# Table of point defects in crystals that contain gallium with change in volume per atom, maximum gap near the Fermi level, substitution energy and distance to the site's neighbours

What follows is a table of 7 point defects in crystals that contain gallium. The change in volume per atom, maximum gap near the Fermi level, substitution energy and distance to the site's neighbours in it were calculated at the rVV10 level with the unnamed code.

\begin{tabular}{lrrrrrr}
\hline
crystal & crystal structure & defect & change in volume (\%) & max. gap near the Fermi level (eV) & substitution energy (eV) & mean distance to neighbours (Å) \\
\hline
GaS & R-3m & Hg-doped, cell of 28 atoms & 0.81 & 0.74 & 1.7 & 2.61 \\
Al2GaTe3 & C2/m & Cd-doped, cell of 36 atoms & 0.19 & 0.73 & 0.7 & 2.85 \\
AlGa7Se5S3 & P3m1 & In-doped, cell of 48 atoms & 0.83 & 0.69 & 0.2 & 2.59 \\
Al3Ga5Se4S4 & P3m1 & Te-doped, cell of 48 atoms & 1.95 & 0.54 & 1.3 & 2.67 \\
Ga4Te3S & Cm & Zn-doped, cell of 32 atoms & -0.80 & 0.42 & 0.4 & 2.61 \\
Ga3Se2S & P3m1 & Bi-doped, cell of 36 atoms & 2.52 & 0.33 & 2.3 & 2.71 \\
Ga3InSe4 & P3m1 & Al-doped, cell of 32 atoms & -1.04 & 0.22 & -0.7 & 2.47 \\
\hline
\end{tabular}

If you sort by substitution energy, Bi-doped Ga3Se2S comes out on top with 2.3 eV and Al-doped Ga3InSe4 at the bottom with −0.7 eV. There is a general tendency for the change in volume per atom to be larger when the substitution energy is higher, but it is a tendency, not a strict rule. Compare Cd-doped Al2GaTe3 with In-doped AlGa7Se5S3. Although Cd-doped Al2GaTe3 has the higher substitution energy, 0.7 eV against 0.2 eV, its change in volume per atom of 0.19 % is smaller than that of In-doped AlGa7Se5S3, 0.83 %. The defect energies are for neutral defects, with atoms taken from or given to the pure elements.